**Calculated minimum direct gaps of crystals of space group Cm**

Using the unnamed code with HSEsol, we computed the minimum direct gaps for a set of 8 crystals of space group Cm, listed in the table that follows. The crystal structures were relaxed beforehand with PBE. Mean atomic masses are included for reference. They come from the formulas, not from the calculations.

| crystal | mean atomic mass (u) | minimum direct gap (eV) |
|---|---|---|
| GaIn2N3 | 56.9 | 1.00 |
| ScGaO3 | 32.5 | 4.47 |
| Y2TaPO8 | 43.1 | 4.86 |
| Sc2AlGa3N6 | 34.2 | 3.08 |
| ScAlIn2N4 | 44.7 | 2.10 |
| Ga2AsP | 61.3 | 1.62 |
| YGa2InN4 | 49.9 | 1.76 |
| LuGa3O6 | 48.0 | 3.82 |

The largest minimum direct gap belongs to Y2TaPO8 and the smallest minimum direct gap to GaIn2N3, with 4.86 eV and 1.00 eV respectively. Sorting the table by minimum direct gap shows that the mean atomic mass mostly goes the other way, so a larger minimum direct gap tends to go with a lower mean atomic mass. Not every crystal fits, though. Y2TaPO8 has a minimum direct gap of 4.86 eV against 4.47 eV for ScGaO3, but its mean atomic mass, at 43.1 u, is higher than the 32.5 u of ScGaO3.